# Bulk modulus, Young's modulus and band gap for crystals of four elements

For 6 crystals of four elements, the table gives the bulk modulus, Young's modulus and band gap, as calculated with PBEsol in VASP.

\begin{tabular}{lrrrr}
\hline
crystal & structure & bulk modulus (GPa) & Young's modulus (GPa) & band gap (eV) \\
\hline
SrLaCu4Si4 & Cmmm & 106.37 & 164.2 & 0.0 \\
MnCoOsSi & F-43m & 274.68 & 284.2 & 0.0 \\
HfTi2MoN4 & Pmm2 & 307.16 & 418.6 & 0.0 \\
AlGaIn4P6 & P3m1 & 71.30 & 91.3 & 0.6 \\
Nb4Co4SnPb3 & P-43m & 163.50 & 186.0 & 1.0 \\
ZnCdC2N4 & P-3m1 & 108.36 & 67.5 & 2.1 \\
\hline
\end{tabular}

Band gap and Young's modulus mostly run opposite: a larger band gap usually means a lower Young's modulus. This does not hold for Nb4Co4SnPb3 and SrLaCu4Si4. The band gap of Nb4Co4SnPb3, 1.0 eV, exceeds the 0.0 eV of SrLaCu4Si4, but the Young's modulus of Nb4Co4SnPb3 is higher: 186.0 GPa against 164.2 GPa. With PBEsol, calculated band gaps tend to fall below measured values.